A survey of formation energy, density, density of states near the Fermi level and volume per atom in crystals that contain aluminium

What follows is a table of 9 crystals that contain aluminium, each given with its formation energy, density, density of states near the Fermi level and volume per atom. None of these figures was measured: they come from calculations with PBEsol, carried out in VASP 6.6.1.

| crystal | structure | formation energy (eV/atom) | density (g/cm³) | DOS within 0.2 eV of the Fermi level (states/eV per atom) | volume per atom (Å³) |
|---|---|---|---|---|---|
| TaNb2Al2W3 | C2 | -0.119 | 12.6 | 1.0 | 16.066 |
| ZnAlCd | P4mm | 0.099 | 6.2 | 0.3 | 18.180 |
| AlNi2PtIr4 | R-3m | -0.023 | 17.3 | 1.3 | 13.278 |
| Al6NiPt3 | P3m1 | -0.897 | 8.7 | 0.2 | 15.318 |
| MnAl2ReGe2 | P-4m2 | -0.123 | 7.8 | 0.4 | 15.610 |
| La2AlFeS6 | Fm-3m | -1.272 | 4.9 | 0.5 | 18.904 |
| Al4CdPt | R-3m | -0.353 | 6.2 | 0.3 | 18.604 |
| GdAl3Ni | I4mm | -0.555 | 5.6 | 0.5 | 17.686 |
| TiAlTlAs2 | P-4m2 | -0.201 | 5.8 | 0.7 | 24.656 |

Where the volume per atom is larger, the density is generally lower. The trend fails for Al4CdPt against GdAl3Ni: Al4CdPt leads in volume per atom (18.604 Å³ against 17.686 Å³), but its density is higher (6.2 g/cm³ against 5.6 g/cm³). Density is the mean atomic mass divided by the volume per atom. For Al4CdPt the mean atomic mass is 69.2 u, while for GdAl3Ni it is 59.4 u, and this difference more than compensates for the larger volume per atom of Al4CdPt, making it the denser crystal. Of all the entries, TiAlTlAs2 shows the largest volume per atom and AlNi2PtIr4 the smallest: 24.656 Å³ against 13.278 Å³.